For 20 point defects in crystals that contain tin, I give the density of states near the Fermi level, distance to the site's neighbours and change in volume per atom below. These are calculated values, obtained with PBEsol as implemented in the unnamed code.

```
crystal    crystal structure                      defect  DOS within 0.4 eV of the Fermi level (states/eV per atom)  mean distance to neighbours (Å)  change in volume (%)
SiGeSn                  P3m1                     12.5% B                                                      0.142                             2.18                -3.750
TiSnSe                  P3m1  Cl-doped, cell of 27 atoms                                                      0.639                             2.39                -0.122
Si3Ge3Sn2                 Cm   P-doped, cell of 32 atoms                                                      0.129                             2.52                -0.365
SiSn                     R3m                    6.25% Ga                                                      0.104                             2.53                 0.177
Si2GeSn                 P3m1   S-doped, cell of 36 atoms                                                      0.172                             2.62                -1.583
Ge2Sn                   P3m1  As-doped, cell of 24 atoms                                                      0.142                             2.62                 0.909
Ni3Cu3Sn2               Pmm2  Zn-doped, cell of 32 atoms                                                      0.527                             2.67                 0.673
SiGe2Sn                  R3m  Sb-doped, cell of 32 atoms                                                      0.143                             2.69                 2.049
Ni3Sn3Bi                  Cm                    6.67% Cu                                                      0.439                             2.71                 0.546
Cu5AgSn2                Amm2  Co-doped, cell of 32 atoms                                                      0.327                             2.72                -0.675
Cu3Sn               P6_3/mmc  In-doped, cell of 24 atoms                                                      0.271                             2.73                -0.139
HfCo2Sn              Heusler  Pd-doped, cell of 32 atoms                                                      0.588                             2.73                 1.167
Ge5Sn2Pb3                R3m                    12.5% Bi                                                      0.161                             2.79                 1.110
Sn5Se7                  C2/m                      10% Bi                                                      0.336                             2.84                 0.453
Cu3Ag3Sn2                 Pm                    12.5% In                                                      0.253                             2.87                -0.357
Zr2Hf3Sn                Pmm2                      25% Pb                                                      0.944                             3.15                 0.503
Ag4SnBi                F-43m  Sb-doped, cell of 24 atoms                                                      0.320                             3.27                -0.517
NbSn2                   Fddd                    4.17% Sb                                                      0.524                             3.35                -0.134
La5Sn3              P6_3/mcm                    16.7% Ga                                                      1.138                             3.41                -3.005
Na3Sn                 I4/mmm  In-doped, cell of 32 atoms                                                      0.399                             3.43                 0.577
```

For change in volume per atom, the range runs from -3.750 % for SiGeSn with 12.5% B up to 2.049 % for Sb-doped SiGe2Sn. There is no evident trend connecting the density of states near the Fermi level with the change in volume per atom in these data.